Crystals that contain selenium: minimum direct gaps

Here are 12 crystals that contain selenium with their minimum direct gaps. The values come from HSE06@PBE calculations run in GPAW. Before these calculations, the structures had been relaxed with PBEsol, which is another method. The mean atomic mass is taken from the formula, not from any of the calculations.

| crystal | structure | mean atomic mass (u) | minimum direct gap (eV) |
|---|---|---|---|
| Pb3TeSeS | I4mm | 143.37 | 0.511 |
| Cd4TeSeS2 | Pm | 90.04 | 1.065 |
| Cd3TeSeS | Imm2 | 95.98 | 1.268 |
| PtGeSe | Pca2_1 | 115.56 | 1.431 |
| Ba2TaBiSe6 | Fm-3m | 113.84 | 1.437 |
| Cd2SeS | Pm | 83.96 | 1.621 |
| Mg2HgTe2Se | Imm2 | 97.23 | 1.774 |
| Mg3CdTe2Se2 | Pm | 74.81 | 1.991 |
| Zn3TeSe2 | I-4m2 | 80.28 | 1.992 |
| Bi2SeO2 | I4/mmm | 105.79 | 2.236 |
| SrMgSe2 | R-3m | 67.47 | 3.301 |
| La2SeO2 | P-3m1 | 77.76 | 3.971 |

Crystals with a larger minimum direct gap mostly have a lower mean atomic mass, though not in every case. Bi2SeO2 doesn't fit that tendency. Its minimum direct gap is larger than that of Cd2SeS (2.236 eV against 1.621 eV), yet its mean atomic mass is higher (105.79 u against 83.96 u).